Below are the effective hole mass and net spin moment per atom of 8 crystals that contain chromium. These were computed, not measured. We used PBE as run in Quantum ESPRESSO.

```
crystal,structure,hole mass (mₑ),net moment per atom (μB)
CrFe3O6,R3,2.37,0.200
LiCrO2,C2/m,2.40,0.000
NaCrO2,C2/m,2.53,0.000
CuCrO2,R-3m,2.64,0.750
KCr2FeO8,C2/m,2.89,0.417
CsCrP2Se7,C2,3.50,0.273
CrCoO3,R3c,3.62,0.000
LaYCr2O6,R3,5.13,0.000
```

In these crystals, the net spin moment per atom did not follow the effective hole mass in any clear way.